Table 1 gives calculated values of minimum direct gap, ionisation energy, mean nearest-neighbour distance and electron affinity for 17 films that contain chlorine. The calculations used PBEsol and were run in Quantum ESPRESSO 7.5.

| crystal | crystal structure | film | minimum direct gap (eV) | ionisation energy (eV) | mean nearest-neighbour distance (Å) | electron affinity (eV) |
|---|---|---|---|---|---|---|
| Ca2SbCl(11-20) | P3m1 | 6.9 Å | 1.06 | 3.89 | 2.79 | 2.87 |
| Sr2CN2Cl2(100) | C2/m | 14.3 Å | 3.54 | 4.66 | 2.06 | 1.16 |
| Cu5Br2Cl3(110) | – | 9 Å, Br at the surface | 1.07 | 5.12 | 2.28 | 4.06 |
| CuCl(110) | – | 9 Å, Cl at the surface | 1.13 | 5.26 | 2.25 | 4.13 |
| Li2Ag2BrCl3(11-20) | R3m | 5.7 Å | 2.57 | 5.59 | 2.40 | 3.07 |
| Zn2NCl(100) | Pna2_1 | 9.1 Å | 1.96 | 5.77 | 1.96 | 3.92 |
| K3Se2Cl3O7(010) | – | 8 Å, Se at the surface | 2.42 | 5.79 | 1.82 | 3.38 |
| CsCl(001) | rock salt | 6.9 Å | 4.76 | 5.80 | 3.36 | 1.06 |
| Sr2Ca3Cl10(001) | – | 10 Å, Sr at the surface | 4.74 | 6.23 | 2.71 | 1.50 |
| K3Na2Cl5(010) | Immm | 12.1 Å | 4.96 | 6.31 | 2.93 | 1.34 |
| BaCl2(001) | Pnma | 18.7 Å | 5.03 | 6.56 | 3.05 | 1.54 |
| KClO3(11-20) | R3m | 5.7 Å | 5.66 | 6.72 | 1.74 | 1.16 |
| CaICl(111) | – | 8 Å, I at the surface | 4.41 | 7.11 | 2.96 | 2.89 |
| PbCl2(010) | Pnma | 4.5 Å | 3.16 | 7.16 | 2.77 | 4.02 |
| Ca3Mg2Cl10(001) | – | 10 Å, Mg at the surface | 4.97 | 7.49 | 2.48 | 2.54 |
| ZnCl2(010) | Pna2_1 | 11.7 Å | 3.59 | 7.54 | 2.22 | 3.95 |
| LaCl3(0001) | P6_3/m | 4.3 Å | 4.90 | 8.27 | 2.77 | 3.39 |

Of the crystals listed, KClO3(11-20) has the largest minimum direct gap, at 5.66 eV. The smallest minimum direct gap belongs to Ca2SbCl(11-20), at 1.06 eV. Crystals with a higher ionisation energy tend to have a larger minimum direct gap. A counterexample is found in PbCl2(010) and CsCl(001). With 7.16 eV against 5.80 eV, PbCl2(010) has the higher ionisation energy. With 3.16 eV against 4.76 eV, its minimum direct gap is still smaller than that of CsCl(001).